Films that contain aluminium compared by electron affinity and minimum direct gap

For 7 films that contain aluminium, the table gives the electron affinity and minimum direct gap as calculated with PBE in GPAW 26.7.0.

```
crystal             crystal structure                   film  electron affinity (eV)  minimum direct gap (eV)
NbAlO4(010)                      Cmmm                  9.9 Å                     5.6                      1.5
Al2GaAs2P(100)                  I-4m2                  4.0 Å                     3.5                      2.0
Al2Ga2SbP2N(11-20)                  –  8 Å, N at the surface                     3.9                      1.3
AlN(10-10)                   P6_3/mmc                 14.3 Å                     2.8                      1.8
Al5As2P3(100)                    Imm2                  4.0 Å                     3.5                      2.2
AlBPN(11-20)                     P3m1                  4.8 Å                     4.0                      1.6
ScAlAs2(11-20)                   R-3m                  7.6 Å                     4.1                      0.3
```

On the whole, the crystals with the larger electron affinity have the smaller minimum direct gap. Al5As2P3(100) and AlN(10-10) break the tendency. The electron affinity is larger for Al5As2P3(100) (3.5 eV, against 2.8 eV), while the minimum direct gap is larger for Al5As2P3(100) (2.2 eV, against 1.8 eV).